# Computed work function, density of states near the Fermi level and mean nearest-neighbour distance across films with (110) faces that contain iridium

Using Quantum ESPRESSO with PBEsol, we calculated the work function, density of states near the Fermi level and mean nearest-neighbour distance of 9 films with (110) faces that contain iridium. The results are tabulated here.

| crystal | crystal structure | film | work function (eV) | DOS within 0.2 eV of the Fermi level (states/eV per atom) | mean nearest-neighbour distance (Å) |
|---|---|---|---|---|---|
| IrMoO5(110) | Amm2 | 6.8 Å | 6.398 | 0.3 | 1.793 |
| NiIrSi2(110) | Pmm2 | 8.9 Å | 5.012 | 0.3 | 2.326 |
| Co2AgIr(110) | Pmmm | 4.3 Å | 5.092 | 1.1 | 2.488 |
| Al5Ni2IrRu2(110) | P4mm | 6.3 Å | 4.867 | 0.6 | 2.491 |
| AlIr(110) | CsCl type | 8.5 Å | 5.154 | 0.4 | 2.541 |
| Zr2Al3Ir5(110) | – | 11 Å, Zr at the surface | 3.895 | 0.5 | 2.576 |
| Al3Ir5W2(110) | – | 11 Å, W at the surface | 5.001 | 0.7 | 2.577 |
| CaHfZnIr(110) | F-43m | 9.4 Å | 3.189 | 0.9 | 2.699 |
| Nb2RhIr(110) | – | 8 Å, Ir at the surface | 4.605 | 1.2 | 2.730 |

The data show a tendency for work function to be smaller where mean nearest-neighbour distance is larger. For AlIr(110) and NiIrSi2(110), the trend is reversed: 2.541 Å against 2.326 Å in mean nearest-neighbour distance, but 5.154 eV against 5.012 eV in work function, so the work function of AlIr(110) is larger.